# Table of mean nearest-neighbour distance, density, formation energy and density of states near the Fermi level for crystals that contain titanium

Calculations with PBEsol in VASP 6.6.1 gave the mean nearest-neighbour distance, density, formation energy and density of states near the Fermi level of 13 crystals that contain titanium, which are listed in the table.

```
crystal       structure  mean nearest-neighbour distance (Å)  density (g/cm³)  formation energy (eV/atom)  DOS within 0.2 eV of the Fermi level (states/eV per atom)
Ti3Rh        Cu3Au type                                 2.79            6.631                       -0.28                                                      1.799
Ti3Bi          P6_3/mmc                                 2.85            8.137                       -0.16                                                      1.501
Ti3Sn              Cmcm                                 2.79            6.294                       -0.36                                                      0.932
TiCo2PbO6            R3                                 1.96            7.380                       -1.57                                                      0.767
Ti3Al2Cu2          I4mm                                 2.62            5.301                       -0.26                                                      0.705
Ti2AlGaO6            R3                                 1.92            4.866                       -2.66                                                      0.510
TiB                Pnma                                 2.07            4.684                       -0.89                                                      0.498
Ti2Mo2Si3Ge          Pm                                 2.56            6.227                       -0.41                                                      0.484
HfTi4N5            C2/m                                 2.09            7.477                       -1.95                                                      0.401
TiAlBi2O6          Amm2                                 1.96            8.260                       -2.14                                                      0.365
ZrHfTiN3           P3m1                                 2.19            9.177                       -1.94                                                      0.338
HfTi2C2N          P-3m1                                 2.17            8.242                       -1.27                                                      0.241
TiAl6W             C2/m                                 2.68            5.416                       -0.29                                                      0.238
```

The mean nearest-neighbour distance was largest for Ti3Bi and smallest for Ti2AlGaO6, with values of 2.85 Å and 1.92 Å. A higher formation energy tended to go with a larger mean nearest-neighbour distance in this table. Not every pair followed it. TiB had a higher formation energy than ZrHfTiN3 (-0.89 eV/atom against -1.94 eV/atom), but a mean nearest-neighbour distance of 2.07 Å, which was smaller than the 2.19 Å of ZrHfTiN3.